# Computed density, mean nearest-neighbour distance and effective electron mass of crystals that contain strontium

We calculate the density, mean nearest-neighbour distance and effective electron mass of 10 crystals that contain strontium with r2SCAN+rVV10, using the unnamed plane-wave code, and collect the results in the table below.

```
crystal      structure  density (g/cm³)  mean nearest-neighbour distance (Å)  electron mass (mₑ)
SrPbO2          Pmc2_1            7.785                               2.3781                 0.4
SrCu4PbO4        I-4m2            7.013                               1.9544                 0.7
Ba4SrZr5O15       Cmmm            6.052                               2.2581                 0.5
SrNiO3          P6_3mc            5.495                               2.0202                 1.4
Sr2Ca2BiSbO       I4mm            5.129                               2.7715                 0.2
SrMnTeO6          P312            5.083                               1.9711                 1.0
SrNb6O16          Amm2            5.077                               1.9624                 0.6
Sr3CaNb2O9       P-3m1            5.007                               2.1288                 0.7
SrCaZr2O6         Cmmm            5.003                               2.1738                 0.5
SrCaNCl            R3m            3.568                               2.6149                 0.5
```

The mean nearest-neighbour distance does not follow the density in any clear way across these crystals. The density barely separates Sr2Ca2BiSbO (5.129 g/cm³) from SrMnTeO6 (5.083 g/cm³), while the mean nearest-neighbour distance does: 2.7715 Å against 1.9711 Å.